Using the unnamed code at the PBE level, I obtained the band gap, shear modulus and volume per atom for 10 crystals of four elements, as tabulated below.

| crystal | structure | band gap (eV) | shear modulus (GPa) | volume per atom (Å³) |
|---|---|---|---|---|
| Sc3AlGaN5 | R3m | 0.753 | 120.01 | 10.53 |
| Sc3GaIn2N6 | C2/m | 0.355 | 114.41 | 11.78 |
| KScTi2O6 | Fm-3m | 1.151 | 97.34 | 11.61 |
| MgZn3Sn2O8 | R-3m | 0.691 | 51.43 | 11.91 |
| Zn6TeSe4S | P3m1 | 0.337 | 26.23 | 23.95 |
| NbCu3Se3S | R3m | 1.392 | 23.21 | 22.84 |
| BaCaNCl | R3m | 1.785 | 22.92 | 23.39 |
| AlGaAg2Te4 | I-4 | 0.574 | 16.75 | 31.54 |
| CdHgTeSe | P3m1 | 0.000 | 13.02 | 33.30 |
| Zr2AsP3S12 | Pm | 1.276 | 10.64 | 26.22 |

A larger volume per atom mostly goes along with a lower shear modulus in this set. Compare Sc3GaIn2N6 and KScTi2O6. The volume per atom of Sc3GaIn2N6 is larger (11.78 Å³ against 11.61 Å³), but its shear modulus is higher (114.41 GPa against 97.34 GPa), contrary to the tendency. A nearly identical volume per atom (11.78 Å³ for Sc3GaIn2N6, 11.91 Å³ for MgZn3Sn2O8) does not imply a similar shear modulus: the values are 114.41 GPa and 51.43 GPa.

With PBE, calculated band gaps generally come out below the measured ones.